Computed degree of spin polarisation near the Fermi level and net spin moment per atom for crystals that contain oxygen

For 16 crystals that contain oxygen, the table gives the degree of spin polarisation near the Fermi level and net spin moment per atom as calculated with PBE+U in GPAW. Before these calculations, the structures were relaxed with PBEsol.

\begin{tabular}{lrr}
\hline
crystal & degree of spin polarisation (\%) & net moment per atom (μB) \\
\hline
SrMnCO2 (P4/mmm) & 2.67 & 0.3 \\
ScFe2BiO6 (C2/m) & 18.91 & 0.9 \\
Sr2MnCoO6 (P4/mmm) & 47.09 & 0.6 \\
SrCoO3 (cubic perovskite) & 57.83 & 0.7 \\
ZnCoTeO (P3m1) & 65.95 & 0.7 \\
MnZnO2 (P3m1) & 70.31 & 1.2 \\
La2TiFeO6 (P4/mmm) & 71.36 & 0.4 \\
CdFeSO (R3m) & 73.53 & 1.0 \\
Li2MnCoO4 (I-4m2) & 76.65 & 0.9 \\
CaLaCo2O6 (Fm-3m) & 81.56 & 0.4 \\
CoO (rock salt) & 99.73 & 1.5 \\
FeO (NiAs type) & 99.88 & 2.0 \\
Ba2CuWO6 (Fm-3m) & 100.00 & 0.1 \\
CaFeSO (P6\_3mc) & 100.00 & 1.0 \\
NiCu2WO6 (R3) & 100.00 & 0.4 \\
MnFeSb2O6 (R3) & 100.00 & 0.1 \\
\hline
\end{tabular}

The degree of spin polarisation near the Fermi level does not follow the net spin moment per atom in any clear way here.

Whether every one of these crystals can be made is not settled by such calculations. Some exist only on paper.